## Table of surface energy and mean nearest-neighbour distance: films with (100) faces

This table holds calculated surface energy and mean nearest-neighbour distance for 10 films with (100) faces. The method is SevenNet-0, and the program is SevenNet.

```
crystal         crystal structure    film  surface energy (J/m²)  mean nearest-neighbour distance (Å)
Zr2CN(100)                 P4/nmm   8.2 Å                    2.6                                2.247
Zr2N(100)                  rutile   8.1 Å                    1.7                                2.239
BaSrHf2O6(100)              I-42m  11.6 Å                    1.2                                2.147
TiNiGe2(100)               Pmn2_1   5.8 Å                    1.1                                2.472
GdPd2P2(100)               I4/mmm   6.2 Å                    0.8                                2.483
KCo2SbAs(100)                I4mm   5.7 Å                    0.8                                2.492
Zn2GaNO2(100)              Cmc2_1   4.8 Å                    0.7                                1.925
CaCu2O3(100)                 Pmmn   6.1 Å                    0.6                                1.926
SrCu2As2(100)              I4/mmm   6.2 Å                    0.6                                2.557
GaIn2P3(100)                 Imm2   4.0 Å                    0.5                                2.403
```

The highest surface energy belongs to Zr2CN(100) (2.6 J/m²), the lowest to GaIn2P3(100) (0.5 J/m²). The mean nearest-neighbour distance does not follow the surface energy in any clear way. Mean surface energy: 1.7 J/m² for the 3 crystals that contain nitrogen, 0.8 J/m² for the rest.